I ran PBE calculations in SIESTA for 11 crystals with the Heusler structure, and the table collects the resulting density, maximum zone-centre phonon frequency without LO shift and mean nearest-neighbour distance. No calculation lies behind the mean atomic mass. The formula fixes it.

| crystal | density (g/cm³) | mean atomic mass (u) | max. phonon at Γ, no LO shift (cm⁻¹) | mean nearest-neighbour distance (Å) |
|---|---|---|---|---|
| TaAgRu2 | 12.96 | 123 | 202 | 2.734 |
| CuAg2Sn | 9.05 | 99 | 138 | 2.873 |
| AlCu2Au | 10.27 | 88 | 229 | 2.641 |
| Zn2CdAg | 8.78 | 88 | 182 | 2.783 |
| Li2CdPb | 6.94 | 83 | 291 | 2.959 |
| Ni2RuGe | 9.59 | 73 | 231 | 2.539 |
| Li2LaCd | 4.73 | 66 | 321 | 3.116 |
| LiCrRu2 | 8.75 | 65 | 514 | 2.524 |
| Li2CdPd | 6.36 | 58 | 435 | 2.702 |
| AlNi2Ge | 7.25 | 54 | 286 | 2.527 |
| Li2LuMg | 4.08 | 53 | 373 | 3.043 |

The maximum zone-centre phonon frequencies without LO shift range from 138 cm⁻¹ for CuAg2Sn up to 514 cm⁻¹ for LiCrRu2. Crystals with a higher mean atomic mass mostly turn out to have a lower maximum zone-centre phonon frequency without LO shift. Li2LaCd and AlNi2Ge break the pattern. With 66 u, Li2LaCd has the higher mean atomic mass (against 54 u for AlNi2Ge), while its maximum zone-centre phonon frequency without LO shift of 321 cm⁻¹ is higher than the 286 cm⁻¹ of AlNi2Ge. The 5 crystals that contain lithium average 387 cm⁻¹ in maximum zone-centre phonon frequency without LO shift. The remaining ones average 211 cm⁻¹. Nearly equal mean atomic masses need not mean similar maximum zone-centre phonon frequencies without LO shift. Li2LaCd has 66 u and 321 cm⁻¹, LiCrRu2 has 65 u and 514 cm⁻¹.